Crystals of space group Pm-3m that contain mercury: density and lattice parameter a

Here we give the density and lattice parameter a of 7 crystals of space group Pm-3m that contain mercury. The values come from PBE calculations in VASP 6.6.1. The mean atomic mass needs no calculation. The formula fixes it.

<table>
<tr><th>crystal</th><th>mean atomic mass (u)</th><th>density (g/cm³)</th><th>a (Å)</th></tr>
<tr><td>Pr4Hg</td><td>153</td><td>6.2</td><td>5.90</td></tr>
<tr><td>NaCa3Hg</td><td>69</td><td>2.7</td><td>5.98</td></tr>
<tr><td>Cd3HgO4</td><td>75</td><td>8.9</td><td>4.82</td></tr>
<tr><td>YZn3Hg</td><td>97</td><td>6.8</td><td>4.91</td></tr>
<tr><td>Hg2Se3</td><td>128</td><td>7.1</td><td>5.33</td></tr>
<tr><td>ZrHg3Sn</td><td>162</td><td>8.8</td><td>5.35</td></tr>
<tr><td>HgS6</td><td>56</td><td>2.6</td><td>6.31</td></tr>
</table>

As a rule, the lattice parameter a is smaller where the density is higher. The rule does not always hold. YZn3Hg and ZrHg3Sn are a counterexample. With 8.8 g/cm³ against 6.8 g/cm³, ZrHg3Sn has the higher density. But its lattice parameter a is larger: 5.35 Å, against 4.91 Å for YZn3Hg. HgS6 has the largest lattice parameter a in the table, 6.31 Å. Cd3HgO4 has the smallest, 4.82 Å.